The transverse speed of sound, Poisson's ratio, elastic constant C13 and elastic constant C33 were calculated for 18 crystals that contain lead. The method is PET-OMAD-S. The program is UPET 0.3.1.

```
crystal           transverse speed of sound (km/s)  Poisson's ratio  C13 (GPa)  C33 (GPa)
PbBi (P4/mmm)                                  0.9           0.4118       46.4       59.3
ZnPb2Te3 (P-3m1)                               1.2           0.3757       34.4       76.2
SiSn2Pb5 (R3m)                                 1.3           0.3416       23.1       57.9
CdPb3Te4 (R-3m)                                1.4           0.3302       34.9       56.0
Ge4SnPb3 (I-42m)                               1.5           0.3443       37.1       56.0
MgPbAs2 (P3m1)                                 1.6           0.3328       18.6       67.2
Ge2Pb (P-3m1)                                  1.7           0.3085       27.9       87.3
Pb5SeS4 (I4/mmm)                               1.8           0.2987       11.7      134.0
CdPb3S4 (R-3m)                                 1.8           0.3254       48.0       84.9
Pb8TeSeS6 (R-3m)                               1.8           0.2879       42.1       67.6
GePb4C3 (P-4m2)                                1.8           0.3092       55.4       93.1
CaPbTe2 (P4/mmm)                               1.8           0.2748       10.2      103.8
Ge4SnPb (I-4m2)                                1.9           0.3053       38.4       70.1
CdPbS2 (R-3m)                                  1.9           0.3316       52.8      100.5
MgPb2Se3 (P-3m1)                               1.9           0.2705       38.0       89.8
Cd2SnPb2S5 (R3m)                               1.9           0.3207       51.2       90.3
MgPb3S4 (R-3m)                                 2.0           0.3039       48.7       91.0
MgSnPbSe3 (P3m1)                               2.0           0.2939       43.3       80.4
```

The Poisson's ratio ranges from 0.2705 for MgPb2Se3 to 0.4118 for PbBi. The Poisson's ratio and the transverse speed of sound tend to move in opposite directions. A higher Poisson's ratio mostly goes with a lower transverse speed of sound. The tendency does not hold for CdPbS2 and Ge2Pb. The Poisson's ratio of CdPbS2 is higher (0.3316, against 0.3085 for Ge2Pb). Its transverse speed of sound is higher (1.9 km/s, against 1.7 km/s). The mean Poisson's ratio is 0.2878 for the crystals that contain selenium. There are 4 of them. The mean for all other crystals is 0.3297.